## Table of surface energy and work function for films that contain carbon

The surface energy and work function in the following table are calculated values. They were obtained with PBE in VASP for 15 films that contain carbon.

```
crystal         crystal structure   film  surface energy (J/m²)  work function (eV)
HfNbAlC(11-20)              P-3m1  4.8 Å                  2.368                3.71
SnC(11-20)                   P3m1  5.4 Å                  0.757                4.28
Si4C(110)                    C2/m  7.1 Å                  0.925                4.53
ScNbC2(11-20)                R-3m  8.0 Å                  2.937                3.77
NbWCN(11-20)                 P3m1  5.9 Å                  3.132                4.29
NbCr3C4(100)                 C2/m  4.8 Å                  2.410                3.80
Si3Ge3SnC(010)                 Cm  5.7 Å                  0.778                4.74
ZrTa2C3(010)                 Immm  4.6 Å                  1.687                3.09
Hf2TiCN2(010)                Imm2  9.0 Å                  1.445                2.76
HfVWC3(11-20)                P3m1  7.8 Å                  2.806                3.90
Hf4CN3(010)                  C2/m  8.1 Å                  2.959                3.39
Hf3CN2(100)                  C2/m  9.7 Å                  3.397                3.40
Ti2Mo2CN(100)                Imm2  6.3 Å                  2.011                3.81
NbW3C4(100)                  Imm2  7.4 Å                  3.303                4.41
ZrNb3C4(11-20)               R-3m  6.4 Å                  3.031                3.78
```

The work function does not follow the surface energy in any clear way here.